The table below lists the change in volume per atom and distance to the site's neighbours of 14 tellurium-doped crystals that contain antimony, all calculated with PBE in VASP 6.6.1.

| crystal | crystal structure | defect | change in volume (%) | mean distance to neighbours (Å) |
|---|---|---|---|---|
| Ga2SbP | P3m1 | Te-doped, cell of 36 atoms | 0.759 | 2.729 |
| Al6SbAs5 | P3m1 | Te-doped, cell of 48 atoms | 1.280 | 2.729 |
| Al7Sb3As4 | R3m | Te-doped, cell of 42 atoms | 0.243 | 2.737 |
| Al2GaSb2As | P3m1 | Te-doped, cell of 24 atoms | 1.276 | 2.765 |
| AlGaSbAs | R3m | Te-doped, cell of 28 atoms | 2.733 | 2.794 |
| Ga2BiSb | I-42d | Te-doped, cell of 32 atoms | 0.667 | 2.830 |
| AlGa3In2Sb6 | Cm | Te-doped, cell of 24 atoms | 1.411 | 2.870 |
| Ga2InSb3 | P3m1 | Te-doped, cell of 24 atoms | 1.581 | 2.882 |
| In3SbP2 | P3m1 | Te-doped, cell of 24 atoms | 1.290 | 2.920 |
| In4SbAs3 | P-43m | Te-doped, cell of 32 atoms | 0.815 | 2.927 |
| OsSb2 | Pnnm | Te-doped, cell of 24 atoms | 0.403 | 2.927 |
| In2SbP | P3m1 | Te-doped, cell of 36 atoms | 0.861 | 2.928 |
| Y2Pt2BiSb | R3m | Te-doped, cell of 24 atoms | 0.808 | 2.937 |
| InSb | zinc blende | Te-doped, cell of 32 atoms | 0.989 | 2.995 |

At the top end of the change in volume per atom range sits Te-doped AlGaSbAs with 2.733 %, and at the bottom end sits Te-doped Al7Sb3As4 with 0.243 %. In this table, change in volume per atom and distance to the site's neighbours show no clear relation to each other. A mean change in volume per atom of 1.405 % applies to the 6 crystals that contain gallium, against 0.836 % for all other entries.